The change in volume per atom and distance to the site's neighbours in this table came from CHGNet 0.3.0 calculations run in the chgnet package, one for each of the 13 carbon-doped crystals.

| crystal | crystal structure | defect | change in volume (%) | mean distance to neighbours (Å) |
|---|---|---|---|---|
| Si | Cmcm | C-doped, cell of 36 atoms | −3.89 | 1.980 |
| ZnS | P6_3mc | C-doped, cell of 32 atoms | −2.54 | 2.016 |
| AlGa2In3P6 | Cm | C-doped, cell of 36 atoms | −2.09 | 2.161 |
| Fe5SiB2 | I4/mcm | C-doped, cell of 32 atoms | −0.35 | 2.092 |
| AlGaInN3 | P3m1 | C-doped, cell of 36 atoms | 0.48 | 2.091 |
| Al3Ga2InN6 | P3m1 | C-doped, cell of 36 atoms | 0.54 | 1.966 |
| AlGa2N3 | P3m1 | C-doped, cell of 48 atoms | 0.55 | 1.944 |
| AlGaIn2N4 | Pm | C-doped, cell of 32 atoms | 0.60 | 2.088 |
| GaN | I-4m2 | C-doped, −2.4% biaxial strain in the (001) plane, cell of 32 atoms | 0.62 | 1.946 |
| InN | wurtzite | C-doped, cell of 36 atoms | 0.78 | 2.224 |
| MgGeN2 | P3m1 | C-doped, +1.6% biaxial strain in the (0001) plane, cell of 36 atoms | 0.87 | 1.845 |
| Y3ScAl4In4N12 | P3m1 | C-doped, cell of 24 atoms | 0.97 | 2.353 |
| Si3N4 | P6_3/m | C-doped, cell of 28 atoms | 1.22 | 1.784 |

Put side by side, distance to the site's neighbours and change in volume per atom showed no clear relation for these crystals. C-doped Si had a distance to the site's neighbours of 1.980 Å and C-doped Al3Ga2InN6 one of 1.966 Å, nearly equal, yet the change in volume per atom of C-doped Si was −3.89 % and that of C-doped Al3Ga2InN6 was 0.54 %.